Computed distance to the site's neighbours and change in volume per atom of point defects in crystals that contain oxygen

This table gives calculated values of the distance to the site's neighbours and change in volume per atom for 8 point defects in crystals that contain oxygen. The calculations used CHGNet 0.3.0 and were carried out in the chgnet package.

| crystal | crystal structure | defect | mean distance to neighbours (Å) | change in volume (%) |
|---|---|---|---|---|
| ScAlO3 | R3c | 12.5% Zr | 2.1002 | 3.32 |
| SiGeN2O | P2_1 | 12.5% S | 2.2628 | 3.16 |
| Ta2O5 | Cmmm | 20% N | 1.9543 | 2.52 |
| K2NiO2 | I4/mmm | Ba-doped, −1% biaxial strain in the (001) plane, cell of 25 atoms | 2.6742 | 0.07 |
| Mg4ZnO5 | C2/m | 8.33% Li | 2.1765 | −0.61 |
| SiGeO4 | P-42_1m | Al-doped, cell of 24 atoms | 1.8974 | −0.64 |
| SrTiO3 | I4/mcm | Mo-doped, cell of 40 atoms | 2.7472 | −1.20 |
| CdH2O2 | Cm | Mg-doped, cell of 30 atoms | 2.1584 | −3.64 |

Of all the entries, ScAlO3 with 12.5% Zr shows the largest change in volume per atom (3.32 %), while Mg-doped CdH2O2 shows the smallest change in volume per atom (−3.64 %). The distance to the site's neighbours does not follow the change in volume per atom in any recognizable way across the crystals listed.